## Computed net spin moments per atom for crystals of two elements

For 16 crystals of two elements, we calculated the net spin moments per atom with PW91 in GPAW, and the results are collected in the table below. Prior to these calculations, all structures were relaxed with PBEsol. From the formula alone, the mean atomic mass is fixed, so it is not a computed result.

```
crystal,structure,mean atomic mass (u),net moment per atom (μB)
FeCo,CsCl type,57,2.218
MnNi3,Cu3Au type,58,1.116
VF2,rutile,30,1.000
FeSn,P6/mmm,87,0.812
MoO2,fluorite,43,0.667
Ni3Pt,Cu3Au type,93,0.551
Ti3Fe5,Im-3m,53,0.535
TaCo3,I4/mmm,89,0.488
MnSi,P2_13,42,0.469
VCo3,I4/mmm,57,0.464
MnS2,Pa-3,40,0.335
Ti3Co5,Im-3m,55,0.328
VO2,P4_2/mnm,28,0.324
Ti3Ru5,Im-3m,81,0.184
BeCo,CsCl type,34,0.099
MnZn4,Im-3m,63,0.000
```

At 2.218 μB, the net spin moment per atom of FeCo is the largest in the table. That of MnZn4, 0.000 μB, is the smallest. In the present data, mean atomic mass and net spin moment per atom vary largely independently of each other. The 3 crystals that contain iron have a mean net spin moment per atom of 1.188 μB, compared with 0.463 μB for the rest. Similar mean atomic masses do not guarantee similar net spin moments per atom: FeCo and MnNi3 have mean atomic masses of 57 u and 58 u but net spin moments per atom of 2.218 μB and 1.116 μB.